Films that contain aluminium and their band gap and electron affinity

Below you'll find the band gap and electron affinity of 11 films that contain aluminium. Everything was calculated in VASP at the SCAN level. The structures themselves were relaxed beforehand with PBEsol.

```
crystal,crystal structure,film,band gap (eV),electron affinity (eV)
LiAlBr4(100),Cmmm,16.8 Å,1.187,5.191
Al5AsP4(100),I-4,17.4 Å,0.709,4.645
Al3SbAs2(11-20),P3m1,10.3 Å,0.733,4.512
TaAlTeO3(001),–,"10 Å, Te at the surface",0.232,4.331
Al2Ga2InP5(100),Imm2,7.8 Å,1.357,4.209
AlIn2Sb3(11-20),P3m1,9.1 Å,0.874,3.939
AlGaInSb3(11-20),P3m1,4.4 Å,1.252,3.810
Al2GaInP4(11-20),P3m1,3.9 Å,2.313,3.756
Sc4AlN5(110),C2/m,8.8 Å,1.002,2.323
Al3GaO6(0001),–,"9 Å, Ga at the surface",4.513,2.158
ScAlN2(110),P4/mmm,6.4 Å,1.678,2.059
```

LiAlBr4(100) has the largest electron affinity here, 5.191 eV. At the other end is ScAlN2(110), with 2.059 eV. Crystals with a larger electron affinity mostly have a smaller band gap. One exception is LiAlBr4(100) against TaAlTeO3(001): LiAlBr4(100) has the larger electron affinity (5.191 eV versus 4.331 eV), but its band gap is larger, 1.187 eV versus 0.232 eV.